### Crystals that contain tellurium: elastic constant C33, Young's modulus and elastic constant C11

For 14 crystals that contain tellurium we have calculated the elastic constant C33, Young's modulus and elastic constant C11 with PET-OMat-S, using UPET 0.3.1, and the results are collected in the following table.

```
crystal	structure	C33 (GPa)	Young's modulus (GPa)	C11 (GPa)
CdPbTeSe	P3m1	37	9	39
NaZn2AlTe4	I-42m	43	33	46
Mn3ZnTe4	P-3m1	49	33	64
Hg5TeSe2S2	I-4m2	50	38	67
In2Te5	I4/m	55	33	30
Pb8Te4SeS3	R-3m	57	55	68
CdTe	wurtzite	58	34	51
MnGaCu2Te4	I-4	60	37	58
Hg7Te5Se2	R3m	61	37	57
Hg2TeS	R-3m	66	37	68
GdLuTe2	R-3m	76	55	83
VAgTe2	R-3m	85	23	57
Mg3CdTe3Se	P4/mmm	96	77	98
Bi2TeO2	I4/mmm	99	58	130
```

Crystals with a higher Young's modulus tend to have a higher elastic constant C11 as well, though the rule is not without exceptions. Compare Hg7Te5Se2 with Mn3ZnTe4. The Young's modulus is 37 GPa for Hg7Te5Se2 and 33 GPa for Mn3ZnTe4, so that of Hg7Te5Se2 is higher. Even so, the elastic constant C11 of Hg7Te5Se2, 57 GPa, is lower than that of Mn3ZnTe4, 64 GPa. The same kind of exception appears when NaZn2AlTe4 is set beside VAgTe2. Here NaZn2AlTe4 has the higher Young's modulus (33 GPa, compared with 23 GPa), and yet its elastic constant C11 is lower (46 GPa, compared with 57 GPa). The highest elastic constant C11 in the table belongs to Bi2TeO2 (130 GPa), the lowest to In2Te5 (30 GPa).